Here are the longitudinal speed of sound, bulk modulus and Young's modulus I got for 10 crystals that contain sodium. All values were calculated in the unnamed plane-wave code with PBE.

| crystal | structure | longitudinal speed of sound (km/s) | bulk modulus (GPa) | Young's modulus (GPa) |
|---|---|---|---|---|
| KNaH2S2 | Pm | 3.2 | 10 | 13.7 |
| KNaAu2S2 | Amm2 | 1.8 | 11 | 11.9 |
| NaLi3H8Cl4O4 | C2/m | 4.8 | 24 | 31.6 |
| NaCl | rock salt | 4.5 | 24 | 35.6 |
| Na4MgTe2Cl2 | I4/mmm | 3.7 | 25 | 33.4 |
| NaLaSO | P4/nmm | 4.6 | 57 | 66.7 |
| NaCuO2 | C2/m | 5.1 | 63 | 78.6 |
| NaLiCu2O4 | P-1 | 5.2 | 69 | 88.0 |
| NaNbO3 | R3c | 5.9 | 101 | 109.0 |
| NaLiTaNbO6 | R3 | 5.5 | 101 | 138.1 |

Averaged over the 6 crystals that contain oxygen, the bulk modulus was 69 GPa. For the others the mean was 18 GPa. Crystals with a higher Young's modulus mostly had a higher bulk modulus as well. One exception was KNaH2S2: its Young's modulus was higher than that of KNaAu2S2 (13.7 GPa against 11.9 GPa), yet its bulk modulus was lower (10 GPa against 11 GPa).